The table below lists the change in volume per atom, density of states near the Fermi level, substitution energy and distance to the site's neighbours of 8 point defects in crystals that contain nitrogen. I calculated all values with PBEsol in VASP.

| crystal | crystal structure | defect | change in volume (%) | DOS within 0.4 eV of the Fermi level (states/eV per atom) | substitution energy (eV) | mean distance to neighbours (Å) |
|---|---|---|---|---|---|---|
| TaNb2N3 | P-6m2 | P-doped, cell of 24 atoms | 3.932 | 0.1 | 3.0 | 2.34 |
| Zr2CN | R-3m | S-doped, cell of 28 atoms | 3.116 | 0.3 | 1.6 | 2.47 |
| Al2In2PN3 | Pmm2 | Pb-doped, cell of 32 atoms | 2.963 | 0.2 | 3.0 | 2.51 |
| TaNbN | P31m | B-doped, cell of 27 atoms | 1.184 | 0.4 | 2.2 | 2.19 |
| Ti8N5 | P-4m2 | F-doped, cell of 26 atoms | 1.081 | 0.6 | 0.8 | 2.20 |
| Ti2Nb2CN3 | I4/mmm | Ta-doped, cell of 32 atoms | 0.017 | 0.4 | 0.0 | 2.15 |
| ZrTiN2 | R-3m | V-doped, cell of 28 atoms | -0.567 | 0.4 | 1.6 | 2.15 |
| ZrHfN2 | P-3m1 | V-doped, cell of 32 atoms | -1.430 | 0.3 | 2.2 | 2.21 |

I average the substitution energy separately: 0.8 eV for the 3 crystals that contain titanium, and 2.4 eV for the rest. In most cases, the crystal with the higher substitution energy has the lower density of states near the Fermi level. The tendency does not hold for B-doped TaNbN and S-doped Zr2CN: although the substitution energy of B-doped TaNbN (2.2 eV) is higher than that of S-doped Zr2CN (1.6 eV), the density of states near the Fermi level of B-doped TaNbN (0.4 states/eV per atom) is higher than that of S-doped Zr2CN (0.3 states/eV per atom). All defects here are neutral. Their energies refer to atoms exchanged with the pure elements.